## Computed elastic constant C44, elastic constant C11 and elastic constant C12 for crystals of the CsCl type that contain mercury

Using GPAW with PBE, I obtained the elastic constant C44, elastic constant C11 and elastic constant C12 of 6 crystals of the CsCl type that contain mercury, listed in the table below.

| crystal | C44 (GPa) | C11 (GPa) | C12 (GPa) |
|---|---|---|---|
| CuHg | 38 | 98.63 | 85.5 |
| LuHg | 41 | 92.49 | 59.3 |
| YHg | 37 | 89.03 | 53.4 |
| AgHg | 23 | 60.39 | 61.2 |
| CaHg | 26 | 53.84 | 27.3 |
| SrHg | 18 | 43.73 | 19.7 |

In this set, the elastic constant C44 is highest for LuHg and lowest for SrHg. The elastic constant C11 and the elastic constant C44 mostly rise together in this table: a higher elastic constant C11 usually goes with a higher elastic constant C44. This does not hold for CuHg and LuHg. Although the elastic constant C11 of CuHg is higher (98.63 GPa compared with 92.49 GPa), its elastic constant C44 of 38 GPa is lower than the 41 GPa of LuHg.